### Computed minimum direct gap and ionisation energy for films that contain sodium

We report here the minimum direct gap and ionisation energy of 12 films that contain sodium, each calculated with PBE0@PBE in GPAW. Prior to these calculations, all structures were relaxed with PBEsol.

| crystal | crystal structure | film | minimum direct gap (eV) | ionisation energy (eV) |
|---|---|---|---|---|
| NaC(110) | I4_1/acd | 11.8 Å | 5.2 | 6.26 |
| NaTaO3(11-20) | R3c | 11.0 Å | 5.5 | 8.10 |
| Na3PS4(001) | I-43m | 17.3 Å | 4.2 | 6.81 |
| NaNbO3(11-20) | R3c | 5.5 Å | 6.0 | 7.35 |
| NaPF6(001) | Fm-3m | 3.9 Å | 10.2 | 11.41 |
| Na3SbSe4(001) | I-43m | 18.5 Å | 2.7 | 6.63 |
| NaS(10-10) | P-62m | 17.6 Å | 3.0 | 4.75 |
| NaInTe2(101) | I4/mcm | 10.8 Å | 2.5 | 5.74 |
| NaSbTe2(11-20) | R-3m | 6.5 Å | 1.1 | 4.84 |
| NaBiTe2(11-20) | R3m | 10.5 Å | 2.2 | 5.71 |
| NaSrAs(10-10) | P-62m | 20.2 Å | 1.7 | 3.58 |
| Na2BrCl(110) | P4/mmm | 8.7 Å | 6.6 | 7.88 |

- At 10.2 eV, the minimum direct gap of NaPF6(001) is the largest in the table. That of NaSbTe2(11-20), 1.1 eV, is the smallest.
- Across the table, minimum direct gap and ionisation energy broadly rise together.
- For NaS(10-10) and NaInTe2(101), the trend does not hold: the minimum direct gap is 3.0 eV for NaS(10-10) and 2.5 eV for NaInTe2(101), whereas the ionisation energy is 4.75 eV and 5.74 eV, respectively, so the ionisation energy of NaS(10-10) is lower.
- Separating the 3 crystals that contain tellurium from the rest gives mean minimum direct gaps of 1.9 eV and 5.0 eV, respectively.